The table below lists the mean nearest-neighbour distance, shear modulus and elastic constant C44 of 15 crystals of two elements, all calculated with PET-MAD-S 1.6 in UPET 0.3.1.

```
crystal             mean nearest-neighbour distance (Å)  shear modulus (GPa)  C44 (GPa)
ReO3 (ReO3 type)                                 1.8731                130.9       76.0
TaC (zinc blende)                                2.0860                 80.0       87.1
Ta8C5 (R-3m)                                     2.1835                127.9      118.2
Ge7C (P-43m)                                     2.2187                 52.3       63.4
ZrN (rock salt)                                  2.2998                132.2       99.1
HfC (rock salt)                                  2.3207                176.5      159.3
Zn2Cu3 (R-3m)                                    2.5450                 22.5       10.1
Ta4Cu3 (P6/mmm)                                  2.5701                105.4       93.2
ZnCu (NiAs type)                                 2.5714                 51.2       57.9
V2Ga (I4/mmm)                                    2.5750                 55.7       84.4
SnS2 (Fd-3m)                                     2.5791                 28.5       37.5
NaPd2 (P6_3/mmc)                                 2.7957                 35.6       26.2
MgIn (R-3m)                                      3.0592                 17.3       21.3
NaSn3 (Cu3Au type)                               3.3286                 16.4       18.6
TlBr (rock salt)                                 3.3384                  5.1        1.4
```

There is a rough trend. A higher elastic constant C44 usually comes with a higher shear modulus. Compare TaC and ReO3: TaC has an elastic constant C44 of 87.1 GPa and ReO3 one of 76.0 GPa, so TaC has the higher elastic constant C44. Its shear modulus is lower, though: 80.0 GPa for TaC, 130.9 GPa for ReO3. The elastic constant C44 runs from 1.4 GPa for TlBr up to 159.3 GPa for HfC.